# Crystals of three elements: band gap and entropy at 298 K

The band gap and entropy at 298 K of 8 crystals of three elements were calculated with PBEsol in VASP and are listed below. The column of mean atomic mass is derived from the formula alone.

<table>
<tr><th>crystal</th><th>band gap (eV)</th><th>mean atomic mass (u)</th><th>entropy at 298 K (J/(K·mol of atoms))</th></tr>
<tr><td>La4Se3S (Pm-3m)</td><td>0.0</td><td>103.1</td><td>38.3</td></tr>
<tr><td>La3YAs4 (Pm-3m)</td><td>0.0</td><td>100.7</td><td>37.9</td></tr>
<tr><td>HfZnCu2 (Heusler)</td><td>0.0</td><td>92.7</td><td>37.2</td></tr>
<tr><td>ScAgSn (half-Heusler)</td><td>0.0</td><td>90.5</td><td>36.1</td></tr>
<tr><td>KLuS2 (R-3m)</td><td>2.1</td><td>69.5</td><td>33.1</td></tr>
<tr><td>ZrIrSi3 (I4mm)</td><td>0.0</td><td>73.5</td><td>31.2</td></tr>
<tr><td>ZnCdO2 (P3m1)</td><td>0.0</td><td>52.4</td><td>26.7</td></tr>
<tr><td>TaSiC2 (P-4m2)</td><td>0.0</td><td>58.3</td><td>17.0</td></tr>
</table>

In most cases, the crystal with the higher mean atomic mass also has the higher entropy at 298 K. This does not hold for ZrIrSi3 and KLuS2. The mean atomic mass of ZrIrSi3, 73.5 u, exceeds the 69.5 u of KLuS2, but the entropy at 298 K of ZrIrSi3 is lower: 31.2 J/(K·mol of atoms) against 33.1 J/(K·mol of atoms). Of all entries, La4Se3S has the highest entropy at 298 K and TaSiC2 the lowest: 38.3 J/(K·mol of atoms) and 17.0 J/(K·mol of atoms).